The table lists the band gaps of 14 crystals that contain oxygen, calculated with PBE in Quantum ESPRESSO. The geometries were not optimised in these runs but taken from relaxations performed with PBEsol. The mean atomic mass requires no calculation beyond the formula and is given for reference.

| crystal | structure | mean atomic mass (u) | band gap (eV) |
|---|---|---|---|
| HfSi2O6 | C222 | 36.7 | 5.02 |
| SnPbO3 | P4mm | 74.8 | 1.19 |
| LaFeBi2O6 | R3 | 70.9 | 1.17 |
| MnFe2BiO6 | R3 | 47.2 | 0.00 |
| Ba3SrTaNbO9 | P3m1 | 61.2 | 3.24 |
| La2ScAlO6 | P4/mmm | 44.6 | 2.95 |
| ZrHfN2O | Cm | 62.7 | 1.87 |
| LiAgOs2O6 | R32 | 59.1 | 0.00 |
| ScPb2SbO6 | P4/mmm | 67.7 | 2.27 |
| LiZr2SbO6 | C2/m | 40.7 | 2.40 |
| MgSb2O5 | Cmcm | 43.5 | 0.00 |
| HfGeO4 | P2_1/m | 52.5 | 4.00 |
| Sr2ZrNbO6 | P4/mmm | 45.5 | 0.00 |
| CaHfCuO4 | I4mm | 49.4 | 0.00 |

For these crystals, mean atomic mass and band gap vary largely independently of one another.